The density and volume per atom in this table rest on calculations with r2SCAN+rVV10 in VASP and cover 9 crystals that contain selenium. The calculations do not produce the mean atomic mass. The formula alone determines it.

| crystal | mean atomic mass (u) | density (g/cm³) | volume per atom (Å³) |
|---|---|---|---|
| GeSe (P3m1) | 75.8 | 4.8 | 26.34 |
| ZnPbSe2 (P-6m2) | 107.6 | 5.8 | 30.70 |
| TiSe2 (Pa-3) | 68.6 | 5.5 | 20.76 |
| CdPbSe2 (P4mm) | 119.4 | 7.1 | 27.80 |
| HfSe (WC type) | 128.7 | 11.2 | 19.10 |
| PtSe (P4_2/mmc) | 137.0 | 10.6 | 21.44 |
| HgCdSe2 (P-4m2) | 117.7 | 6.8 | 28.88 |
| HgCdSe2 (R3m) | 117.7 | 6.8 | 28.90 |
| ReMoSe4 (C2/m) | 99.7 | 8.1 | 20.51 |

As a rule, the density is higher where the mean atomic mass is higher, with some exceptions. Against the trend, the density of HgCdSe2 (P-4m2) is lower than that of ReMoSe4, 6.8 g/cm³ against 8.1 g/cm³, although its mean atomic mass is higher, 117.7 u against 99.7 u.

The atoms of HgCdSe2 (P-4m2) weigh more on average than those of ReMoSe4, but they also occupy more space (28.88 Å³ against 20.51 Å³ per atom). This makes HgCdSe2 (P-4m2) the less dense crystal. Of all entries, HfSe has the highest density (11.2 g/cm³) and GeSe the lowest density (4.8 g/cm³).